The table lists 6 point defects in crystals that contain oxygen. For each crystal it gives the maximum gap near the Fermi level and distance to the site's neighbours. All values were calculated with r2SCAN+rVV10 in the unnamed code.

| crystal | crystal structure | defect | max. gap near the Fermi level (eV) | mean distance to neighbours (Å) |
|---|---|---|---|---|
| Mg3Sn5O8 | P4mm | Tl-doped, cell of 32 atoms | 1.1 | 2.64 |
| Mg2ZnSn5O8 | Pmm2 | In-doped, cell of 32 atoms | 1.0 | 2.30 |
| CaCdC2O6 | R-3 | Lu-doped, cell of 40 atoms | 3.9 | 2.23 |
| TiO2 | P4_2/mnm | Sn-doped, cell of 24 atoms | 2.3 | 2.04 |
| Sn3O4 | P2_1/c | Ga-doped, cell of 28 atoms | 0.7 | 1.90 |
| MgZn2O3 | P3m1 | Ga-doped, cell of 48 atoms | 1.3 | 1.88 |

In this table, the maximum gap near the Fermi level and the distance to the site's neighbours show no clear relation. Of all crystals here, Lu-doped CaCdC2O6 has the largest maximum gap near the Fermi level. Its value is 3.9 eV. The smallest maximum gap near the Fermi level is that of Ga-doped Sn3O4, at 0.7 eV.